Data on crystals of space group P-31m: density and mean nearest-neighbour distance

Listed here are 13 crystals of space group P-31m together with their density and mean nearest-neighbour distance, which were computed with PBEsol using VASP 6.6.1. Unlike the other columns, the mean atomic mass is derived from the formula rather than calculated.

```
crystal         density (g/cm³)  mean nearest-neighbour distance (Å)  mean atomic mass (u)
CaLiAlF6                  2.910                                1.935                  20.9
Li2MnF6                   3.471                                1.862                  20.3
KPtS6I                    3.736                                2.533                  61.5
Li2SnF6                   4.221                                1.997                  27.4
CrP2O6                    4.319                                1.758                  23.3
Li2HfF6                   5.201                                2.003                  34.0
Mg5ZnTe6                  5.206                                2.915                  79.4
SrRu2O6                   5.280                                1.993                  42.9
ScGa2In3Cu6O12            6.058                                1.900                  45.9
Ti10CuSn6                 6.807                                2.654                  73.8
Zr10AlGaSn6               7.609                                2.847                  95.6
MgW2O6                    8.098                                1.991                  54.2
Ag5Pb2O6                  8.954                                2.148                  80.7
```

In general, a higher mean atomic mass goes along with a larger mean nearest-neighbour distance in this set. The tendency does not hold for every pair. ScGa2In3Cu6O12 has the higher mean atomic mass (45.9 u against 27.4 u for Li2SnF6), yet its mean nearest-neighbour distance of 1.900 Å is smaller than that of Li2SnF6, at 1.997 Å. Although the mean atomic mass of Mg5ZnTe6 (79.4 u) is almost equal to that of Ag5Pb2O6 (80.7 u), their mean nearest-neighbour distances differ markedly, at 2.915 Å and 2.148 Å. The mean nearest-neighbour distance ranges from 1.758 Å for CrP2O6 up to 2.915 Å for Mg5ZnTe6.